## Formation energy, density, density of states near the Fermi level and volume per atom of crystals of two elements

The table below gives calculated values of the formation energy, density, density of states near the Fermi level and volume per atom for 6 crystals of two elements. All calculations used AM05 as implemented in SIESTA.

| crystal | structure | formation energy (eV/atom) | density (g/cm³) | DOS within 0.2 eV of the Fermi level (states/eV per atom) | volume per atom (Å³) |
|---|---|---|---|---|---|
| Bi4As | I4/mmm | 0.1265 | 10.64 | 0.6 | 28.44 |
| AuPb2 | I4/mcm | -0.0617 | 13.18 | 0.4 | 25.67 |
| PtTe2 | CdI2 type | -0.2805 | 10.04 | 0.4 | 24.83 |
| TiCu | WC type | 0.1131 | 6.73 | 1.1 | 13.74 |
| NiCu3 | Cu3Au type | 0.0268 | 9.47 | 0.5 | 10.93 |
| Si4C3 | R-3m | 0.4352 | 3.22 | 0.2 | 10.92 |

With few exceptions, the density is higher where the volume per atom is larger. For Bi4As and AuPb2, the trend does not hold: the volume per atom is 28.44 Å³ for Bi4As and 25.67 Å³ for AuPb2, whereas the density is 10.64 g/cm³ and 13.18 g/cm³, respectively, so the density of Bi4As is lower. Mean atomic mass in u divided by volume per atom in Å³, times 1.6605, gives the density in g/cm³. For NiCu3 and Si4C3, the volume per atom is nearly identical (10.93 Å³, 10.92 Å³), while the density differs clearly (9.47 g/cm³, 3.22 g/cm³).